### Computed mean nearest-neighbour distance, lattice thermal conductivity at 300 K and density, crystals that contain tellurium

For 6 crystals that contain tellurium, mean nearest-neighbour distance, lattice thermal conductivity at 300 K and density were calculated with PET-MAD-S 1.6+D3(BJ), using UPET. The results are collected below.

```
crystal             mean nearest-neighbour distance (Å)  lattice thermal conductivity at 300 K (W/(m K))  density (g/cm³)
Mg3Te2S (I-4m2)                                    2.63                                             10.7             3.43
BeTe (P-3m1)                                       2.46                                             17.4             4.86
ZnTe (wurtzite)                                    2.63                                             27.9             5.73
Zn2Cd3Te5 (R3m)                                    2.72                                              3.7             5.77
CdTe (zinc blende)                                 2.82                                              5.4             5.77
BiTeI (P3m1)                                       3.12                                              2.2             6.76
```

No crystal in the table exceeds the mean nearest-neighbour distance of BiTeI, 3.12 Å, and none falls below that of BeTe, 2.46 Å. Density and mean nearest-neighbour distance mostly change together, with higher densities going along with larger mean nearest-neighbour distances. BeTe and Mg3Te2S go against this. BeTe has the higher density (4.86 g/cm³ against 3.43 g/cm³), yet its mean nearest-neighbour distance, 2.46 Å, is smaller than that of Mg3Te2S, 2.63 Å.